Table of degree of spin polarisation near the Fermi level, density of states near the Fermi level and maximum atomic spin moment: crystals of space group Cmmm

This memo covers 13 crystals of space group Cmmm. Their degree of spin polarisation near the Fermi level, density of states near the Fermi level and maximum atomic spin moment were calculated with SIESTA 5.4.2 using PBE, and the results are tabulated below. The crystal structures were relaxed beforehand with PBEsol.

| crystal | degree of spin polarisation (%) | DOS within 0.2 eV of the Fermi level (states/eV per atom) | max. spin moment of an atom (μB) |
|---|---|---|---|
| TaCrO4 | 99.16 | 0.103 | 2.73 |
| VNF | 98.85 | 0.344 | 1.42 |
| Fe7Pt | 19.83 | 0.491 | 2.67 |
| TiTaO4 | 39.46 | 0.537 | 0.36 |
| TaRuO4 | 25.95 | 0.616 | 0.33 |
| Mn2Co2N | 34.12 | 0.695 | 2.45 |
| Fe7Co | 33.98 | 0.746 | 2.42 |
| Fe2CoIr | 20.86 | 0.832 | 2.73 |
| Fe3Co2Ni | 70.78 | 0.878 | 2.77 |
| MnMo | 39.95 | 0.924 | 1.56 |
| CoCu | 66.33 | 0.960 | 1.62 |
| Fe5Ni | 10.60 | 0.997 | 2.46 |
| AgRu | 6.32 | 1.209 | 0.67 |

The maximum atomic spin moment and the degree of spin polarisation near the Fermi level do not appear to be related in any consistent way here. Fe3Co2Ni shows the largest maximum atomic spin moment in the table, at 2.77 μB, whilst TaRuO4 shows the smallest, at 0.33 μB. Fe2CoIr and Fe3Co2Ni have nearly the same maximum atomic spin moment (2.73 μB and 2.77 μB) but clearly different degrees of spin polarisation near the Fermi level (20.86 % and 70.78 %).